## Table: gap between filled and empty levels and maximum atomic spin moment for point defects in crystals that contain gallium

Each row of the table is one of 11 point defects in crystals that contain gallium. The gap between filled and empty levels and maximum atomic spin moment are given for each. The calculations used r2SCAN+D3(BJ) and were run in the unnamed code. The crystal structures were relaxed beforehand, with r2SCAN.

```
crystal,crystal structure,defect,gap between filled and empty levels (eV),max. spin moment of an atom (μB)
Ga2InP3,I-4m2,"In vacancy, cell of 29 atoms",0.000,0.12
GaAs,wurtzite,"Te-doped, cell of 36 atoms",0.000,0.24
MgGa2O4,Imma,"Ga vacancy (4-fold site), cell of 27 atoms",0.000,0.68
GaCuW2O8,P2,3.12% N,0.000,0.31
Mg3AlGaO6,R3m,"Ga vacancy, cell of 43 atoms",0.000,0.61
YGaO3,Pnma,"Zn-doped, cell of 40 atoms",0.034,0.18
Sc3Al2GaN6,R3,"Sc vacancy, cell of 23 atoms",0.050,0.60
Al3GaO6,Cm,"Cd-doped, cell of 40 atoms",0.120,0.38
AlGa2InAs4,P-4m2,"Ti-doped, cell of 32 atoms",0.297,0.78
Ga3AsN2,Cmc2_1,"F interstitial, cell of 37 atoms",0.579,0.24
ZnGa2S4,I-4,"Cl-doped, cell of 35 atoms",0.582,0.22
```

For Ti-doped AlGa2InAs4 the maximum atomic spin moment is 0.78 μB. No crystal in the table goes above that. For the In vacancy in Ga2InP3 it is 0.12 μB, and none goes below. Look at the maximum atomic spin moment and gap between filled and empty levels columns side by side. No clear trend appears in this set. Split the table in two. The 4 crystals that contain aluminium have a mean maximum atomic spin moment of 0.59 μB. The others have a mean of 0.28 μB.